Calculations with PBEsol in the unnamed plane-wave code gave the change in volume per atom and density of states near the Fermi level of 18 point defects in crystals that contain nickel, which are collected in the table.

```
crystal,crystal structure,defect,change in volume (%),DOS within 0.4 eV of the Fermi level (states/eV per atom)
Al6Ni3PtRu2,P4/mmm,4.17% Ge,0.28,0.4
Ni3IrSi3Ge,Pm,"Ga-doped, cell of 32 atoms",0.45,0.3
Ni3Pt,Cmmm,16.7% Cu,0.90,1.4
CoNi3Si8,Cmmm,6.25% Ge,1.15,0.2
Fe3Ni4,R-3m,8.33% Ga,0.47,1.1
FeNi,C2,5.56% Co,-0.02,1.0
FeNi2,I4/mmm,"Mn-doped, cell of 27 atoms",0.32,1.0
AlNi,CsCl type,6.25% Hf,2.36,0.4
Sr2Ni2SiGe,Pmm2,12.5% Fe,0.32,0.8
FeNi2Pt,Cmmm,12.5% Pd,2.44,1.0
Zn3Ni3Ge2,Pmm2,12.5% Si,-0.64,0.4
Cd3Ni3S4,Pm,25% P,-0.64,0.5
FeNi3,Cu3Au type,11.1% Mo,1.17,0.9
NiPtGe,Pmmn,25% Cu,1.17,0.4
FeNiB2,I-4m2,10% Cu,0.46,0.5
MnFe2Ni6Pt3,Pmm2,8.33% Li,0.19,0.8
Al2NiPt,I4/mmm,"Ga-doped, cell of 32 atoms",0.46,0.4
ScNi2,cubic Laves,"Ti-doped, cell of 24 atoms",-1.05,0.9
```

A plot of the density of states near the Fermi level against the change in volume per atom for these crystals would show no clear trend. The largest change in volume per atom in the table is that of FeNi2Pt with 12.5% Pd, at 2.44 %, and the smallest is that of Ti-doped ScNi2, at −1.05 %.